The following data cover 15 crystals of three elements. Their minimum direct gaps were calculated with LDA, using SIESTA. The geometries were taken from an earlier relaxation with PBEsol. The mean atomic mass is not a calculated result but follows from the formula.

| crystal | structure | minimum direct gap (eV) | mean atomic mass (u) |
|---|---|---|---|
| Pb2SeS | P4/mmm | 0.166 | 131.36 |
| Al2BAs3 | P3m1 | 0.536 | 48.26 |
| Ga2In3P5 | Imm2 | 0.825 | 63.88 |
| Pt4SbP7 | R3 | 1.276 | 93.24 |
| B2SbAs | R3m | 1.606 | 54.58 |
| Ba2PbO4 | I4/mmm | 1.657 | 77.98 |
| Al2GaP3 | I-4m2 | 1.712 | 36.10 |
| Zn2SeS | Cm | 1.767 | 60.45 |
| HfGe3O8 | Amm2 | 1.772 | 43.70 |
| ZrSi2N4 | Pm | 2.189 | 29.06 |
| Zn2Al2O5 | P6_3/mmc | 2.277 | 29.41 |
| Al4GaN5 | R3m | 3.417 | 24.77 |
| Mg5ZnO6 | Cmmm | 3.844 | 23.57 |
| SiGeO4 | C222_1 | 4.216 | 27.45 |
| CsHF2 | I4/mcm | 6.385 | 42.98 |

There is a general tendency for a higher mean atomic mass to be accompanied by a smaller minimum direct gap. Ba2PbO4 is an exception: its mean atomic mass is higher than that of Al2BAs3 (77.98 u against 48.26 u), yet its minimum direct gap is larger (1.657 eV against 0.536 eV). HfGe3O8 and CsHF2 have nearly the same mean atomic mass (43.70 u and 42.98 u) but clearly different minimum direct gaps (1.772 eV and 6.385 eV). The largest minimum direct gap in the table belongs to CsHF2, at 6.385 eV, and the smallest to Pb2SeS, at 0.166 eV.